Calculated volume per atom, formation energy, density and minimum direct gap for crystals that contain bromine

Listed here are 10 crystals that contain bromine together with their volume per atom, formation energy, density and minimum direct gap. The values come from optB88-vdW calculations run in SIESTA 5.4.2.

\begin{tabular}{lrrrrr}
\hline
crystal & structure & volume per atom (Å³) & formation energy (eV/atom) & density (g/cm³) & minimum direct gap (eV) \\
\hline
Na5Br2Cl3 & Immm & 24.2 & -2.063 & 2.618 & 4.41 \\
TaSbBr8 & P2/m & 31.3 & -1.126 & 4.999 & 0.49 \\
LuScBr2O2 & P4mm & 19.0 & -3.212 & 5.984 & 3.69 \\
Ca2H2BrCl & P4mm & 17.9 & -1.802 & 3.051 & 4.10 \\
YTaIBr7 & P1 & 33.1 & -1.663 & 4.793 & 1.21 \\
TaBiBr8 & P2/m & 31.8 & -1.170 & 5.372 & 0.66 \\
Cs5Br2Cl3 & Immm & 43.8 & -2.357 & 3.532 & 4.42 \\
YTaBr7F & P1 & 30.7 & -1.948 & 4.584 & 1.45 \\
Rb5Br2Cl3 & Immm & 37.8 & -2.286 & 3.050 & 4.47 \\
K5Br2Cl3 & Immm & 32.9 & -2.272 & 2.333 & 4.67 \\
\hline
\end{tabular}

Of all entries, LuScBr2O2 shows the lowest formation energy, -3.212 eV/atom, while TaSbBr8 shows the highest, -1.126 eV/atom. In most cases, a crystal whose formation energy is higher has a smaller minimum direct gap.

For K5Br2Cl3 and LuScBr2O2, the relation is reversed. The formation energy of K5Br2Cl3 is higher (-2.272 eV/atom against -3.212 eV/atom), but its minimum direct gap is larger (4.67 eV against 3.69 eV). In the series Na5Br2Cl3 -2.063 eV/atom, K5Br2Cl3 -2.272 eV/atom, Rb5Br2Cl3 -2.286 eV/atom, Cs5Br2Cl3 -2.357 eV/atom, only one element changes, moving down its group, and the formation energy falls at each step. Taking only the 4 crystals that contain tantalum, the formation energy averages -1.477 eV/atom. The remaining crystals average -2.332 eV/atom.